## Volume per atom and density for a set of crystals of space group P3m1 that contain arsenic

For 9 crystals of space group P3m1 that contain arsenic, the table gives volume per atom and density as calculated with PBE+D3(BJ) in VASP 6.6.1.

| crystal | volume per atom (Å³) | density (g/cm³) |
|---|---|---|
| CuAsPCl | 18.21 | 4.7 |
| Ga2InAs2P | 23.78 | 5.1 |
| AlBAs2 | 17.51 | 4.4 |
| As8Se3S | 20.91 | 5.7 |
| In2As3P4N3 | 27.64 | 3.1 |
| Cd2AsI | 33.20 | 5.3 |
| SrGeAs2 | 31.16 | 4.1 |
| AlB3As2N6 | 10.87 | 3.7 |
| Ga2InSbAs2 | 26.81 | 5.4 |

Of all entries, Cd2AsI has the largest volume per atom (33.20 Å³) and AlB3As2N6 the smallest (10.87 Å³). No clear link between density and volume per atom appears in these data. Density depends only on mean atomic mass and volume per atom: mass in u over volume in Å³, times 1.6605, gives g/cm³.